Using UPET with PET-OMAD-S, we calculated the elastic constant C33, bulk modulus, shear modulus and elastic constant C11 of 12 crystals of space group P-62m. The table summarises these values.

| crystal | C33 (GPa) | bulk modulus (GPa) | shear modulus (GPa) | C11 (GPa) |
|---|---|---|---|---|
| TaMoSi | 323 | 221.4 | 115.1 | 376 |
| PdMoGe | 278 | 207.8 | 76.1 | 298 |
| Hf3Cu4As2 | 191 | 142.8 | 56.1 | 201 |
| Hf3Sb2S3 | 124 | 94.3 | 43.3 | 186 |
| Hf3Bi2S3 | 93 | 79.3 | 41.2 | 166 |
| YGaGe | 108 | 70.3 | 22.4 | 94 |
| CaLiAs | 106 | 45.6 | 36.9 | 83 |
| CaInGe | 72 | 48.5 | 18.3 | 71 |
| NaSrP | 83 | 38.1 | 28.4 | 70 |
| BaBr2 | 42 | 30.9 | 12.0 | 48 |
| Mg4PBr5 | 76 | 29.6 | 9.9 | 38 |
| BaI2 | 30 | 23.7 | 9.3 | 36 |

There is a general tendency for the bulk modulus to be higher in crystals whose elastic constant C11 is higher. Not every pair follows this. Although CaLiAs has a higher elastic constant C11 than CaInGe (83 GPa against 71 GPa), its bulk modulus is lower (45.6 GPa against 48.5 GPa). Among these crystals, TaMoSi has the highest elastic constant C11, at 376 GPa, and BaI2 the lowest elastic constant C11, at 36 GPa.